Here we collect calculated values of the substitution energy and maximum atomic spin moment for 14 point defects in crystals that contain platinum. Every value comes from PBEsol calculations run in the unnamed plane-wave code.

| crystal | crystal structure | defect | substitution energy (eV) | max. spin moment of an atom (μB) |
|---|---|---|---|---|
| CuPt7 | Fm-3m | Ni-doped, cell of 32 atoms | −0.078 | 0.890 |
| CoPtO2 | R-3m | Ni-doped, cell of 28 atoms | 0.840 | 0.864 |
| MnPt3 | Cu3Au type | Ni-doped, cell of 32 atoms | 0.324 | 3.762 |
| MnPt | P4/mmm | Fe-doped, cell of 32 atoms | 0.311 | 3.444 |
| FePt3 | P4/mmm | Mn-doped, cell of 32 atoms | −0.456 | 3.799 |
| Fe4CoNi2Pt | P4/mmm | B-doped, cell of 32 atoms | 1.015 | 2.592 |
| Al2Pt | antifluorite | Mn-doped, cell of 24 atoms | 3.378 | 1.246 |
| Fe6PdPt | P4/mmm | Ni-doped, cell of 32 atoms | −0.422 | 2.700 |
| VPt3 | Cu3Au type | Ti-doped, cell of 32 atoms | −1.587 | 1.474 |
| PtMo3 | Pm-3n | Co-doped, cell of 32 atoms | 0.787 | 0.905 |
| AlCu3Pt4 | I4/mmm | Co-doped, cell of 32 atoms | 1.208 | 1.498 |
| FeCoPt2 | P4/mmm | Ga-doped, cell of 32 atoms | −0.793 | 2.998 |
| Mg2Pt | I4/mcm | Mn-doped, cell of 24 atoms | 1.328 | 3.964 |
| PdPtTe4 | P2/m | Mn-doped, cell of 24 atoms | 0.873 | 2.724 |

In this table there is no clear relation between the maximum atomic spin moment and the substitution energy. Although Ti-doped VPt3 and Co-doped AlCu3Pt4 are almost matched in maximum atomic spin moment (1.474 μB versus 1.498 μB), they are well apart in substitution energy (−1.587 eV versus 1.208 eV). The largest maximum atomic spin moment in the table belongs to Mn-doped Mg2Pt, at 3.964 μB, and the smallest to Ni-doped CoPtO2, at 0.864 μB.

For the defects, which are neutral, the energies are quoted relative to exchanging atoms with the pure elements.